### Computed ionisation energy and surface energy across films that contain tin

The following table gives ionisation energy and surface energy for each of 11 films that contain tin, as calculated at the r2SCAN level in VASP 6.6.1.

| crystal | crystal structure | film | ionisation energy (eV) | surface energy (J/m²) |
|---|---|---|---|---|
| SnTe(001) | rock salt | 6.3 Å | 4.1 | 0.145 |
| Sn3N4(0001) | P6_3/m | 5.2 Å | 5.8 | 1.854 |
| SnS2(001) | Fd-3m | 10.5 Å | 6.2 | 0.394 |
| BeSnSb2(110) | I-42d | 10.7 Å | 4.7 | 0.698 |
| Cu2SnTe3(010) | Imm2 | 6.4 Å | 4.8 | 0.312 |
| SnSiO4(100) | P-42_1m | 6.8 Å | 8.0 | 1.150 |
| Sn3TeSeS(11-20) | P3m1 | 4.2 Å | 4.9 | 0.126 |
| Ba2SnPbO6(100) | I4/m | 5.9 Å | 5.4 | 0.925 |
| Mg2Sn(111) | antifluorite | 7.8 Å | 3.6 | 0.512 |
| SnSb2Te2S2(10-11) | R-3m | 3.5 Å | 4.6 | 0.337 |
| Cs2SnCl6(110) | Fm-3m | 14.6 Å | 7.5 | 0.120 |

No clear connection between the ionisation energy and the surface energy can be seen in these data. Among these crystals, SnSiO4(100) has the highest ionisation energy (8.0 eV), while Mg2Sn(111) has the lowest (3.6 eV).